Point defects in crystals that contain sulfur: maximum atomic spin moment and defect formation energy

Listed here are 15 point defects in crystals that contain sulfur together with their maximum atomic spin moment and defect formation energy. The values were computed with r2SCAN+D3(BJ) in VASP.

| crystal | crystal structure | defect | max. spin moment of an atom (μB) | defect formation energy (eV) |
|---|---|---|---|---|
| VMoS4 | P-6m2 | V vacancy, cell of 23 atoms | 0.602 | 5.289 |
| Al4Se3S | Cm | Al-on-S antisite, cell of 32 atoms | 0.076 | 5.029 |
| Hf2SnS6 | P-3m1 | Sn-on-S antisite (site 3 of 3), cell of 36 atoms | 0.536 | 4.656 |
| Ga3InS4 | P3m1 | Ga vacancy (site 2 of 3), cell of 31 atoms | 0.093 | 3.658 |
| Ga2SeS | R3m | Ga-on-S antisite, cell of 28 atoms | 0.158 | 3.631 |
| Al3Ga5Se4S4 | P3m1 | Ga-on-S antisite (site 2 of 4), cell of 48 atoms | 0.163 | 3.531 |
| Hf3TiS8 | P2/m | S vacancy (site 1 of 3), cell of 23 atoms | 0.697 | 3.466 |
| BiSI | Pnma | Bi vacancy, cell of 23 atoms | 0.178 | 3.311 |
| In2SeS | P-3m1 | In vacancy (next to 1 In and 3 Se), cell of 31 atoms | 0.197 | 3.168 |
| MoSeS | P-3m1 | Se vacancy, cell of 23 atoms | 0.000 | 2.950 |
| NbGaSe2S2 | Pm | Ga vacancy, cell of 23 atoms | 0.214 | 2.560 |
| TiSnSe2S2 | P3m1 | Se vacancy (next to 3 Ti), cell of 23 atoms | 0.590 | 2.285 |
| TiMoTe2S2 | P-6m2 | S vacancy, cell of 23 atoms | 0.000 | 1.131 |
| Cu2SO4 | Fddd | S-on-Cu antisite, cell of 28 atoms | 0.389 | 0.940 |
| VMoSe2S2 | P-6m2 | V-on-Mo antisite, cell of 24 atoms | 1.040 | 0.141 |

Within this set, the defect formation energy gives no clear indication of the maximum atomic spin moment. Although the Ga-on-S antisite in Al3Ga5Se4S4 and the S vacancy in Hf3TiS8 are close in defect formation energy, at 3.531 eV and 3.466 eV, their maximum atomic spin moment is 0.163 μB and 0.697 μB respectively.

The defects considered carry no charge, and the pure elements serve as the reference for added or removed atoms.